Computed maximum atomic spin moment and gap between filled and empty levels of point defects in crystals that contain germanium

The table lists maximum atomic spin moment and gap between filled and empty levels for 9 point defects in crystals that contain germanium. We compute every value with PBE0@PBE, running GPAW. Before these calculations, we relax the crystal structures with a different method, PBE.

```
crystal     crystal structure                                      defect  max. spin moment of an atom (μB)  gap between filled and empty levels (eV)
HfGeO4                   Cmmm                Ge vacancy, cell of 23 atoms                               0.6                                     1.939
Li2GeTeO6                  R3                Te vacancy, cell of 39 atoms                               0.5                                     2.677
ZrHfGe2O8                 I-4  Ge vacancy (site 1 of 2), cell of 23 atoms                               0.4                                     2.657
GeO2                   P3_121                   N-doped, cell of 27 atoms                               0.3                                     3.903
Si3GeO8                  P2/m                                     6.25% N                               0.3                                     3.283
MgGeO3                   C2/c                                      25% Li                               0.3                                     2.225
Si3GeSn2N8                 Pm                                     12.5% C                               0.2                                     2.146
Si3Ge3N8                   R3                   C-doped, cell of 28 atoms                               0.2                                     3.075
Si5GeN8                    Pm                   O-doped, cell of 28 atoms                               0.2                                     2.076
```

Knowing the gap between filled and empty levels of a crystal here tells us little about its maximum atomic spin moment.